# Table of crystals that contain tellurium with elastic constant C33 and formation energy

The table below lists the elastic constant C33 and formation energy of 10 crystals that contain tellurium, all calculated with r2SCAN in the unnamed plane-wave code.

```
crystal,C33 (GPa),formation energy (eV/atom)
Pt4GeTe5 (R-3m),135.67,-0.162
Al3CuP2Te2 (P-4m2),102.04,-0.549
MgGa2Te4 (I-4),45.38,-0.599
LiBiTe2 (R-3m),48.63,-0.603
MgGaInTe4 (I-4),41.12,-0.620
Zn3Te2Se (P3m1),102.13,-0.633
Cd2TeSe (R3m),73.43,-0.646
ThInTe (P4/nmm),91.09,-0.966
Ca2AlAgTe4 (I-42m),48.14,-0.998
MgTe (NiAs type),100.66,-1.003
```

Formation energy and elastic constant C33 don't seem to be connected in any obvious way here.